# Calculated formation energy, shear modulus and mean nearest-neighbour distance of crystals of space group I-4m2

The table below collects the formation energy, shear modulus and mean nearest-neighbour distance of 13 crystals of space group I-4m2, all of them calculated with PET-OMAD-S in UPET 0.3.1.

\begin{tabular}{lrrr}
\hline
crystal & formation energy (eV/atom) & shear modulus (GPa) & mean nearest-neighbour distance (Å) \\
\hline
GaIn4Sb5 & -0.0768 & 19.9 & 2.775 \\
In5Sb2As3 & -0.1346 & 21.4 & 2.700 \\
Zn2HgTe2Se & -0.3656 & 20.0 & 2.589 \\
Cd7Se2S5 & -0.6100 & 15.6 & 2.543 \\
ZnHg2SeS2 & -0.3781 & 17.2 & 2.463 \\
Al5SbAs2P2 & -0.3946 & 34.9 & 2.437 \\
Al2InAsP2 & -0.3930 & 34.4 & 2.422 \\
Al2GaAs2P & -0.4299 & 38.0 & 2.417 \\
ZrHfCN & -1.5387 & 161.2 & 2.277 \\
TaMoN & -0.7563 & 141.5 & 2.101 \\
Sc2AlGa2N5 & -1.1648 & 65.5 & 1.975 \\
W2Si3C5 & 0.1716 & 51.9 & 1.921 \\
B7PN6 & -1.0434 & 308.5 & 1.590 \\
\hline
\end{tabular}

Among these crystals the shear modulus is highest for B7PN6, at 308.5 GPa, and lowest for Cd7Se2S5, at 15.6 GPa. Comparing the mean nearest-neighbour distance with the shear modulus, one finds that a larger mean nearest-neighbour distance goes with a lower shear modulus in most of the table.

The tendency does not hold everywhere. Compared with ZnHg2SeS2, In5Sb2As3 has the larger mean nearest-neighbour distance (2.700 Å against 2.463 Å) but a shear modulus that is higher, 21.4 GPa against 17.2 GPa. Another departure occurs between ZrHfCN and W2Si3C5. Here ZrHfCN combines the larger mean nearest-neighbour distance, 2.277 Å as against 1.921 Å, with a shear modulus of 161.2 GPa that is higher than that of W2Si3C5 (51.9 GPa). Among the 4 crystals that contain nitrogen, the shear modulus is 169.2 GPa on average, while the remaining crystals give a mean of 28.1 GPa.

Whether all of these crystals can be made is not something these calculations can tell, and several of them are known only on paper.